### The density and formation energy of crystals of space group P4/mmm compared

Consider the 10 crystals of space group P4/mmm in the table below, whose density and formation energy have been obtained from PBE calculations run in VASP. The mean atomic mass is fixed by the formula, so it is not among the calculated results.

| crystal | density (g/cm³) | formation energy (eV/atom) | mean atomic mass (u) |
|---|---|---|---|
| SrTi2SnS6 | 3.798 | -1.081 | 49.4 |
| Ba2GaAuO4 | 7.245 | -1.621 | 75.7 |
| Co2PtRuSi8 | 6.217 | -0.419 | 53.2 |
| Ti2CN | 5.126 | -1.350 | 30.4 |
| SnPb3Te2S2 | 7.082 | -0.362 | 132.5 |
| Sr2LuVO6 | 6.086 | -2.833 | 49.7 |
| InAg6Sn | 9.519 | -0.021 | 110.1 |
| BaPd2Bi2 | 9.017 | -0.505 | 153.6 |
| CsNdTi2O6 | 6.147 | -2.874 | 46.9 |
| Ge2TeS | 5.284 | -0.040 | 76.2 |

Broadly speaking, the crystals with a higher mean atomic mass are also those with a higher formation energy, though the link is a tendency rather than a rule. BaPd2Bi2 and Ge2TeS go against this tendency. BaPd2Bi2 has the higher mean atomic mass (153.6 u against 76.2 u), yet its formation energy is lower: -0.505 eV/atom against -0.040 eV/atom. The formation energy is highest for InAg6Sn, at -0.021 eV/atom, and lowest for CsNdTi2O6, at -2.874 eV/atom. A similar mean atomic mass does not guarantee a similar formation energy. For SrTi2SnS6 and Sr2LuVO6 the mean atomic mass is 49.4 u and 49.7 u, but the formation energy is -1.081 eV/atom and -2.833 eV/atom.